# Table of effective electron mass, lattice parameter a and effective hole mass, crystals of space group I-4 that contain tellurium

The table gives effective electron mass, lattice parameter a and effective hole mass of 7 crystals of space group I-4 that contain tellurium. These are calculated values, obtained with PBE in Quantum ESPRESSO.

```
crystal     electron mass (mₑ)   a (Å)  hole mass (mₑ)
GaInHgTe4                 0.08  6.4066           0.157
MgZnCd2Te4                0.09  6.4832           0.223
CsLiTeO4                  0.78  6.0332           2.896
AlGaAg2Te4                0.07  6.4123           0.157
Al2HgTe4                  0.14  6.2806           0.256
ZnIn2Te4                  0.09  6.2367           0.198
Ga2CdTe4                  0.11  6.2497           0.218
```

The lattice parameter a of MgZnCd2Te4 is the largest in the set (6.4832 Å). The lattice parameter a of CsLiTeO4 is the smallest (6.0332 Å). The trend is negative. Crystals whose lattice parameter a is larger usually show a smaller effective electron mass. An exception: Al2HgTe4 has a larger lattice parameter a than ZnIn2Te4 (6.2806 Å, 6.2367 Å), but a larger effective electron mass (0.14 mₑ, 0.09 mₑ).